Calculated maximum shift of a host atom, defect formation energy and outward shift of the neighbours for tin vacancies

Here are 11 tin vacancies with their maximum shift of a host atom, defect formation energy and outward shift of the neighbours. The values come from MACE-MPA-0 calculations run in MACE 0.3.16.

| crystal | crystal structure | defect | max. shift of a host atom (Å) | defect formation energy (eV) | mean outward shift of neighbours (Å) |
|---|---|---|---|---|---|
| Sn4S5 | I4/m | Sn vacancy, cell of 35 atoms | 0.3 | 0.2 | 0.2 |
| Pt2Sn3 | P6_3/mmc | Sn vacancy (10-fold site), cell of 29 atoms | 0.2 | 0.4 | −0.1 |
| Sn2TeSe | R-3m | Sn vacancy, cell of 27 atoms | 0.2 | 0.4 | 0.1 |
| Ge2Sn3 | R3m | Sn vacancy (site 2 of 6), cell of 29 atoms | 0.6 | 0.6 | −0.6 |
| SnSe | rock salt | Sn vacancy, cell of 31 atoms | 0.1 | 0.7 | 0.0 |
| Si2GeSn | Pmm2 | Sn vacancy, +1.5% biaxial strain in the (001) plane, cell of 31 atoms | 0.6 | 1.8 | −0.5 |
| Si3Sn | P-4m2 | Sn vacancy, cell of 31 atoms | 0.6 | 2.3 | −0.5 |
| FeRu2Sn | Heusler | Sn vacancy, cell of 31 atoms | 0.1 | 3.0 | −0.1 |
| TiPtSn | half-Heusler | Sn vacancy, cell of 23 atoms | 0.0 | 3.4 | 0.0 |
| Ge2Sn5C3 | P3m1 | Sn vacancy (site 1 of 5), cell of 29 atoms | 0.5 | 4.0 | 0.4 |
| SnO2 | Pbcn | Sn vacancy, cell of 47 atoms | 0.2 | 5.2 | 0.1 |

There is no clear trend linking defect formation energy to maximum shift of a host atom among these crystals. The Sn vacancy in SnO2 has the highest defect formation energy in the table at 5.2 eV, and the Sn vacancy in Sn4S5 the lowest at 0.2 eV.